**Calculated formation energy and shear modulus for crystals that contain boron**

Calculated values of formation energy and shear modulus follow for 9 crystals that contain boron. Method: PBE. Program: CP2K 2026.2.

| crystal | formation energy (eV/atom) | shear modulus (GPa) |
|---|---|---|
| CaB6 (Pm-3m) | -0.41 | 85 |
| GaBP2 (P3m1) | -0.16 | 79 |
| Sc3PbB (Pm-3m) | -0.55 | 66 |
| LuB6 (Pm-3m) | -0.29 | 58 |
| AlBPN (Pmc2_1) | -0.59 | 90 |
| AlBSb2 (R3m) | 0.31 | 42 |
| YB6 (Pm-3m) | -0.41 | 78 |
| GaBO3 (R-3c) | -2.07 | 98 |
| InBP2 (R3m) | 0.13 | 42 |

Sorting by shear modulus roughly reverses the order by formation energy. A higher shear modulus mostly means a lower formation energy. GaBP2 and Sc3PbB go against this. GaBP2 has the higher shear modulus (79 GPa against 66 GPa), yet its formation energy is higher: -0.16 eV/atom against -0.55 eV/atom.